## Crystals of four elements, calculated densities

Calculated values of densities for 7 crystals of four elements follow. Method: PBEsol. Program: Quantum ESPRESSO. Unlike the other columns, the mean atomic mass comes from the formula alone.

| crystal | structure | density (g/cm³) | mean atomic mass (u) |
|---|---|---|---|
| Zr3Nb2WN6 | Cmmm | 9.15 | 60.6 |
| AlIn3As2P2 | Pmm2 | 4.78 | 72.9 |
| In4SbAs2N | Cm | 5.99 | 93.1 |
| Pb4TeSe2S | I4/mmm | 8.20 | 143.3 |
| NiPd2RuSi4 | Pm | 7.47 | 60.6 |
| Sr2YTaO6 | I4/m | 6.46 | 54.1 |
| HfNb5C3N3 | Cm | 9.10 | 60.1 |

The density is highest for Zr3Nb2WN6 and lowest for AlIn3As2P2, at 9.15 g/cm³ and 4.78 g/cm³. Across these crystals, mean atomic mass and density vary without a clear connection.